**Crystals that contain oxygen: band gap and net spin moment per atom**

The table lists the band gap and net spin moment per atom of 17 crystals that contain oxygen. All values were calculated with r2SCAN+rVV10 in VASP.

| crystal | structure | band gap (eV) | net moment per atom (μB) |
|---|---|---|---|
| V2O3 | R-3c | 0.00 | 0.8 |
| VFeO3 | R3c | 0.00 | 1.2 |
| BaSrRhO4 | I4mm | 0.00 | 0.1 |
| MnBiO3 | R3m | 0.00 | 0.8 |
| Sr2HfRuO6 | P4/mmm | 0.00 | 0.2 |
| VAlO3 | cubic perovskite | 0.00 | 0.4 |
| VO2 | rutile | 0.00 | 0.3 |
| Cr2TeI2O | Pmm2 | 0.00 | 1.0 |
| BaRuO3 | cubic perovskite | 0.00 | 0.5 |
| NaVO2 | C2/m | 0.00 | 0.0 |
| Ba2Sr2RhIrO8 | Amm2 | 0.00 | 0.1 |
| Ti2NbMoO8 | C2/m | 0.00 | 0.2 |
| RuBiO3 | cubic perovskite | 0.00 | 0.2 |
| NiAs2O6 | P-31m | 2.62 | 0.2 |
| CoH2O2 | P-3m1 | 0.00 | 0.6 |
| FeO | rock salt | 0.00 | 2.0 |
| TiTaO4 | R-3m | 0.00 | 0.2 |

FeO has the largest net spin moment per atom in the table, at 2.0 μB. NaVO2 has the smallest net spin moment per atom, at 0.0 μB. We see no clear link between the net spin moment per atom and the band gap here. The mean net spin moment per atom is 0.1 μB for the 3 crystals that contain strontium. It is 0.6 μB for the other crystals.